The table below lists the change in volume per atom and distance to the site's neighbours of 20 point defects in crystals that contain copper, all calculated with r2SCAN in the unnamed code.

| crystal | crystal structure | defect | change in volume (%) | mean distance to neighbours (Å) |
|---|---|---|---|---|
| Cu2HgSiTe4 | I-42m | Br-doped, cell of 32 atoms | 1.963 | 3.0849 |
| Cu | fcc | 3.7% Be | -0.878 | 2.4931 |
| Cu2AuSn3 | Cm | 16.7% Pb | 1.723 | 2.8159 |
| CuAgHgSiSe4 | I-4 | Ga-doped, cell of 32 atoms | -0.471 | 2.6283 |
| Cu2ZnSnS4 | Pmn2_1 | Cd-doped, cell of 32 atoms | 1.748 | 2.5248 |
| Zn2NiCu | Pmmm | 25% Co, −2.4% biaxial strain in the (010) plane | -0.846 | 2.5608 |
| BaCu2As2 | I4/mmm | Al-doped, cell of 25 atoms | 2.002 | 2.4888 |
| Cu2GeO4 | I4_1/amd | Fe-doped, cell of 28 atoms | -1.860 | 2.0004 |
| ZnCu2GeSe4 | I-42m | P-doped, cell of 32 atoms | -0.954 | 2.2651 |
| InCuSe2 | I-42d | Zn-doped, cell of 40 atoms | 1.213 | 2.4737 |
| Al2Cu | I4/mcm | 12.5% Nb | 4.196 | 2.6586 |
| CuPN2 | I-42d | 25% Mo | 6.695 | 1.9374 |
| Ga3InCu4O8 | P2/m | Al-doped, cell of 32 atoms | -1.018 | 1.9555 |
| Ba2YCu3O7 | Pmmm | 16.7% In | 3.912 | 2.0804 |
| AlCu | C2/m | Sn-doped, cell of 30 atoms | 2.214 | 2.7761 |
| CsCuC2 | P4_2/mmc | P-doped, cell of 32 atoms | 0.803 | 1.6257 |
| SrCuO2 | P4/mmm | 12.5% Sb | 2.789 | 2.0567 |
| Cu3PS4 | Pmn2_1 | Si-doped, cell of 64 atoms | 0.218 | 2.1392 |
| CuAg5Sn2 | Pm | 12.5% Cd | -0.760 | 2.9382 |
| Cu3AsS4 | I-42m | P-doped, cell of 32 atoms | -1.280 | 2.1050 |

Sorting by distance to the site's neighbours does not bring the change in volume per atom into any recognisable order here. The largest distance to the site's neighbours in the table belongs to Br-doped Cu2HgSiTe4 (3.0849 Å), and the smallest to P-doped CsCuC2 (1.6257 Å).

Averaged over the 4 crystals that contain oxygen, the distance to the site's neighbours is 2.0232 Å. For the remainder the average is 2.4697 Å. Nearly matching distance to the site's neighbours values, 2.6283 Å for Ga-doped CuAgHgSiSe4 and 2.6586 Å for Al2Cu with 12.5% Nb, sit alongside a clear difference in change in volume per atom, -0.471 % against 4.196 %.